### Crystals that contain rhodium compared by mean nearest-neighbour distance and density of states near the Fermi level

The table lists the mean nearest-neighbour distance and density of states near the Fermi level of 17 crystals that contain rhodium, calculated with LDA in VASP.

```
crystal      structure  mean nearest-neighbour distance (Å)  DOS within 0.2 eV of the Fermi level (states/eV per atom)
Pt5Rh3          I4/mmm                               2.7193                                                       1.71
NiCuRh2             Cm                               2.5241                                                       1.46
LiCdAu2Rh4        Pmmm                               2.6548                                                       1.45
Pt2RhIr           P3m1                               2.6709                                                       1.41
FeRh              Cmmm                               2.5067                                                       1.39
RhRu              P3m1                               2.6147                                                       1.01
TiRh            P4/nmm                               2.4983                                                       1.00
ZrRh3       Cu3Au type                               2.7437                                                       0.87
RhRu5            P-6m2                               2.6069                                                       0.85
Hf2Al3Rh          R-3m                               2.6840                                                       0.80
PtRhMo2           Pmm2                               2.7002                                                       0.56
Na4HgRh2Si         R3m                               2.6360                                                       0.41
CuRh2Sn        Heusler                               2.6343                                                       0.37
Al3Ni2Rh        P4/mmm                               2.4813                                                       0.37
Al3Cu2Rh        P4/mmm                               2.5465                                                       0.34
NbAl5Rh4        P4/mmm                               2.5781                                                       0.30
Al2RhRu        Heusler                               2.5564                                                       0.29
```

The table shows no clear relation between density of states near the Fermi level and mean nearest-neighbour distance. Of the crystals listed, ZrRh3 has the largest mean nearest-neighbour distance, 2.7437 Å, and Al3Ni2Rh has the smallest, 2.4813 Å.